## Calculated surface energy and work function for films with (100) faces that contain nitrogen

Here are 12 films with (100) faces that contain nitrogen with their surface energy and work function. The values come from PBEsol calculations run in the unnamed plane-wave code.

| crystal | crystal structure | film | surface energy (J/m²) | work function (eV) |
|---|---|---|---|---|
| Hf4N3(100) | I4/mmm | 11.2 Å | 1.770 | 2.858 |
| YAl2N3(100) | P2_1/m | 16.7 Å | 3.054 | 2.973 |
| Zr2N(100) | rutile | 8.1 Å | 2.578 | 3.339 |
| Nb4CN2(100) | I-4m2 | 8.8 Å | 1.890 | 3.373 |
| ZrHfN(100) | Cmmm | 11.2 Å | 2.335 | 3.563 |
| ZrHfTi2N2(100) | Cmmm | 10.4 Å | 2.239 | 3.632 |
| ZrTi4N5(100) | C2/m | 17.5 Å | 2.863 | 3.846 |
| Ta2CN(100) | Imm2 | 4.5 Å | 3.252 | 4.221 |
| WMoN2(100) | Pmm2 | 4.3 Å | 2.329 | 4.342 |
| Ga3Sb2N(100) | I-4m2 | 3.9 Å | 0.323 | 4.442 |
| Ti3Cr2N5(100) | C2/m | 16.7 Å | 2.510 | 4.814 |
| Mg2SiSnN4(100) | I-4 | 7.1 Å | 2.974 | 5.405 |

Comparing the work function with the surface energy across the table, there is no clear pattern. Of all the crystals listed, Mg2SiSnN4(100) has the largest work function and Hf4N3(100) the smallest work function: 5.405 eV and 2.858 eV, respectively. The 3 crystals that contain hafnium have a mean work function of 3.351 eV. The rest come to 4.084 eV.